This table collects calculated elastic constant C44 and band gap for 9 crystals with the zinc-blende structure, obtained with r2SCAN in GPAW 26.7.0.

| crystal | C44 (GPa) | band gap (eV) |
|---|---|---|
| TiC | 68.22 | 0.699 |
| InGe | 0.88 | 0.000 |
| MgO | 86.43 | 4.336 |
| BN | 467.86 | 5.007 |
| BAs | 158.15 | 1.383 |
| AlSb | 41.40 | 1.518 |
| AlAs | 57.79 | 1.821 |
| AlP | 66.77 | 1.943 |
| AlN | 195.66 | 3.981 |

Of all entries, BN has the highest elastic constant C44 (467.86 GPa) and InGe the lowest elastic constant C44 (0.88 GPa). In general, the elastic constant C44 is higher where the band gap is larger. AlP has a larger band gap than BAs, 1.943 eV against 1.383 eV. Its elastic constant C44 is nevertheless lower, 66.77 GPa against 158.15 GPa.